The table lists the defect formation energy and gap between filled and empty levels of 9 point defects in crystals that contain selenium, all calculated with rev-vdW-DF2 in Quantum ESPRESSO 7.5.

```
crystal      crystal structure                                                       defect  defect formation energy (eV)  gap between filled and empty levels (eV)
WMoTe2SeS                 P3m1         Mo vacancy (next to 3 Se and 3 Te), cell of 35 atoms                          3.86                                      0.00
GeSb2Te3Se                 R3m                            Ge interstitial, cell of 29 atoms                          1.67                                      0.00
WMoTe3Se                  P3m1                            Cu interstitial, cell of 25 atoms                          1.56                                      0.00
Sb4Te5Se                  C2/m                             H interstitial, cell of 31 atoms                          1.13                                      0.00
GeSb2Se4                   R3m                          Sb-on-Ge antisite, cell of 28 atoms                          0.32                                      0.00
GeSb2Te2Se2                R3m  Se-on-Sb antisite (next to 3 Sb and 3 Se), cell of 28 atoms                          0.16                                      0.00
PdSeS                   P2_1/c                           S-on-Se antisite, cell of 24 atoms                         −0.23                                      0.00
W2Mo2Te3Se5               P3m1            Mo-on-W antisite (next to 6 Se), cell of 36 atoms                         −0.42                                      0.05
WMoTe2Se2                P-6m2                          Se-on-Te antisite, cell of 24 atoms                         −0.87                                      0.46
```

Crystals with a larger gap between filled and empty levels mostly had a lower defect formation energy. The highest defect formation energy in the table, 3.86 eV, was found for the Mo vacancy in WMoTe2SeS. The lowest, −0.87 eV, was found for the Se-on-Te antisite in WMoTe2Se2.

The defects were neutral, and their energies were for atoms exchanged with the pure elements.